### Band gap and maximum atomic spin moment of crystals of space group C2/m that contain oxygen: calculated values

Using SIESTA 5.4.2 with RPBE, I calculated the band gap and maximum atomic spin moment of 8 crystals of space group C2/m that contain oxygen, and these are the values. Before these calculations, the structures were relaxed with PBE. I list the mean atomic mass for reference. It comes from the formula, not from the calculations.

| crystal | band gap (eV) | mean atomic mass (u) | max. spin moment of an atom (μB) |
|---|---|---|---|
| La2AlNiO6 | 0.212 | 45.95 | 0.80 |
| LiCrO2 | 1.737 | 22.73 | 2.70 |
| La2AlRuO6 | 0.000 | 50.19 | 0.71 |
| NaCrO2 | 1.723 | 26.75 | 2.77 |
| HfNbV2O8 | 0.000 | 41.77 | 1.45 |
| Nb2WMoO8 | 0.000 | 49.47 | 0.80 |
| La2AlFeO6 | 0.794 | 45.66 | 4.04 |
| CuCrO2 | 1.387 | 36.88 | 2.77 |

Crystals with a larger maximum atomic spin moment mostly have a larger band gap as well. One exception is La2AlFeO6: its maximum atomic spin moment is larger than that of LiCrO2 (4.04 μB against 2.70 μB), yet its band gap is smaller (0.794 eV against 1.737 eV).

For the 3 crystals that contain chromium, the maximum atomic spin moment averages 2.75 μB, while the others average 1.56 μB. Of all entries, La2AlFeO6 shows the largest maximum atomic spin moment, at 4.04 μB, while the smallest maximum atomic spin moment belongs to La2AlRuO6, at 0.71 μB.